# Table of formation energy and volume per atom for crystals of space group P6_3/mmc that contain cobalt

We calculate the formation energy and volume per atom of 9 crystals of space group P6_3/mmc that contain cobalt with SevenNet-l3i5, using SevenNet, and collect the results in the table below.

<table>
<tr><th>crystal</th><th>formation energy (eV/atom)</th><th>volume per atom (Å³)</th></tr>
<tr><td>InCoAu</td><td>0.141</td><td>16.55</td></tr>
<tr><td>CoGe</td><td>0.267</td><td>16.46</td></tr>
<tr><td>CoSi</td><td>0.055</td><td>15.21</td></tr>
<tr><td>LiTlCo2</td><td>0.273</td><td>14.81</td></tr>
<tr><td>Al5Co2</td><td>−0.495</td><td>13.83</td></tr>
<tr><td>CoRu2</td><td>−0.062</td><td>13.11</td></tr>
<tr><td>CoPdSi</td><td>−0.437</td><td>12.44</td></tr>
<tr><td>CoNiSi</td><td>−0.477</td><td>10.85</td></tr>
<tr><td>Co2Si</td><td>−0.439</td><td>10.78</td></tr>
</table>

The volume per atom ranges from 10.78 Å³ for Co2Si up to 16.55 Å³ for InCoAu. Sort the table by formation energy, and the volume per atom mostly increases along with it.

The tendency breaks for LiTlCo2 and InCoAu. With 0.273 eV/atom against 0.141 eV/atom, the formation energy of LiTlCo2 is higher, yet its volume per atom (14.81 Å³) is smaller than that of InCoAu (16.55 Å³). Compare CoPdSi and Al5Co2 as well. Of the two, CoPdSi shows the higher formation energy, −0.437 eV/atom against −0.495 eV/atom, and still its volume per atom of 12.44 Å³ is smaller than the 13.83 Å³ of Al5Co2. The 4 crystals that contain silicon have a mean volume per atom of 12.32 Å³. The others average 14.95 Å³.